## Calculated surface energy and work function across films with (010) faces that contain phosphorus

For 14 films with (010) faces that contain phosphorus, the table reports surface energy and work function. All entries come from PBE calculations run in Quantum ESPRESSO.

```
crystal       crystal structure    film  surface energy (J/m²)  work function (eV)
Ru2AsP(010)              Pmc2_1  19.5 Å                  1.869               4.189
MnRuP2(010)              Pmc2_1   6.1 Å                  2.286               4.256
Ru2SbP(010)              Pmn2_1   6.5 Å                  1.345               4.324
HfMoP2(010)                Imm2   5.1 Å                  2.289               4.344
Nb2AsP(010)                  Cm   5.1 Å                  2.408               4.444
Ta2AsP(010)                Imm2   5.1 Å                  2.578               4.517
MnNiP(010)                 Pnma   5.2 Å                  1.602               4.590
TaNbP2(010)                  Cm   5.0 Å                  2.703               4.603
Nb3AsP2(010)               Imm2  15.2 Å                  2.411               4.618
MoAsP(010)               Cmc2_1   5.8 Å                  0.951               4.791
MoP2(010)                Cmc2_1  22.5 Å                  1.290               4.803
TaVP2(010)                 Imm2   6.6 Å                  2.615               4.835
Ni2PI(010)                   Cm   5.6 Å                  0.600               4.853
WP2(010)                 Cmc2_1  11.2 Å                  1.406               4.907
```

WP2(010) has the largest work function in the table, at 4.907 eV, and Ru2AsP(010) the smallest, at 4.189 eV. No clear relation between surface energy and work function appears in this table.